The table lists the minimum direct gaps of 20 crystals of two elements, calculated with PBE in ABINIT. The structures used in these calculations had previously been relaxed with r2SCAN. The column of mean atomic masses follows from the formulas and requires no calculation of the crystals.

```
crystal            minimum direct gap (eV)  mean atomic mass (u)
CO2 (rutile)                          1.00                 14.67
CdS (wurtzite)                        1.15                 72.23
Cs2O (R-3m)                           1.50                 93.94
GeO2 (rutile)                         1.73                 34.88
BaSe (rock salt)                      2.17                108.15
ZnS (wurtzite)                        2.21                 48.72
SnO2 (I-42d)                          2.44                 50.24
SrTe (rock salt)                      2.47                107.61
GeO2 (P3_221)                         3.58                 34.88
GeO2 (I-42d)                          4.12                 34.88
SiC (zinc blende)                     4.57                 20.05
Al2O3 (C2/m)                          5.07                 20.39
CaCl2 (Pnnm)                          5.43                 36.99
Al2O3 (R-3c)                          6.32                 20.39
CO2 (P6_222)                          6.41                 14.67
CO2 (P6_422)                          6.41                 14.67
CO2 (P3_221)                          6.43                 14.67
LiCl (rock salt)                      6.45                 21.20
CO2 (I-42d)                           8.19                 14.67
BN (zinc blende)                      8.88                 12.41
```

With 8.88 eV, the minimum direct gap of BN is the largest in the set. With 1.00 eV, that of CO2 (rutile) is the smallest. A larger minimum direct gap is mostly accompanied by a lower mean atomic mass in this table. CaCl2 and CO2 (rutile) do not follow this trend. CaCl2 has the larger minimum direct gap (5.43 eV against 1.00 eV), but its mean atomic mass is higher (36.99 u against 14.67 u). With minimum direct gap values of 2.44 eV and 2.47 eV, SnO2 and SrTe are nearly identical in this respect, yet their mean atomic mass values, 50.24 u and 107.61 u, differ clearly.